Here we compare 13 films that contain nickel by their mean nearest-neighbour distance, surface energy and density of states near the Fermi level. All values come from calculations with PBEsol in VASP 6.6.1.

| crystal | crystal structure | film | mean nearest-neighbour distance (Å) | surface energy (J/m²) | DOS within 0.2 eV of the Fermi level (states/eV per atom) |
|---|---|---|---|---|---|
| Ni2Pt2SiGe(11-20) | P3m1 | 7.8 Å | 2.338 | 1.80 | 0.596 |
| Al5Ni2(100) | C2/m | 8.9 Å | 2.426 | 1.21 | 0.352 |
| Ni3Pd2(100) | C2/m | 11.0 Å | 2.488 | 2.24 | 1.622 |
| CoNi2Si6(11-20) | P-3m1 | 7.6 Å | 2.298 | 1.61 | 0.272 |
| Ni3Pd(100) | Pmmn | 4.1 Å | 2.437 | 1.94 | 1.849 |
| Al3Ni(010) | Pnma | 3.7 Å | 2.408 | 1.85 | 0.834 |
| MnInNi2(110) | Heusler | 8.4 Å | 2.491 | 1.57 | 0.679 |
| Ni2SiGe(010) | Pmc2_1 | 11.2 Å | 2.281 | 2.23 | 0.496 |
| CoNiPdPt(110) | P4mm | 5.6 Å | 2.549 | 2.37 | 1.488 |
| FeNi(110) | P4/mmm | 8.8 Å | 2.439 | 2.74 | 0.875 |
| NiPd(11-20) | R-3m | 9.3 Å | 2.500 | 2.05 | 1.620 |
| Ni2Si(001) | Pnma | 14.0 Å | 2.290 | 2.34 | 0.464 |
| NiRuSi2(110) | P4/mmm | 6.2 Å | 2.421 | 1.31 | 0.521 |

As a rule, the density of states near the Fermi level is higher where the mean nearest-neighbour distance is larger. Al5Ni2(100) runs against this tendency: its mean nearest-neighbour distance is larger than that of Ni2Pt2SiGe(11-20) (2.426 Å against 2.338 Å), yet its density of states near the Fermi level is lower (0.352 states/eV per atom against 0.596 states/eV per atom). MnInNi2(110) and Ni3Pd(100) also break the tendency: MnInNi2(110) has the larger mean nearest-neighbour distance, 2.491 Å against 2.437 Å, but its density of states near the Fermi level of 0.679 states/eV per atom is lower than the 1.849 states/eV per atom of Ni3Pd(100). Of all entries, Ni3Pd(100) has the highest density of states near the Fermi level, at 1.849 states/eV per atom, and CoNi2Si6(11-20) the lowest density of states near the Fermi level, at 0.272 states/eV per atom.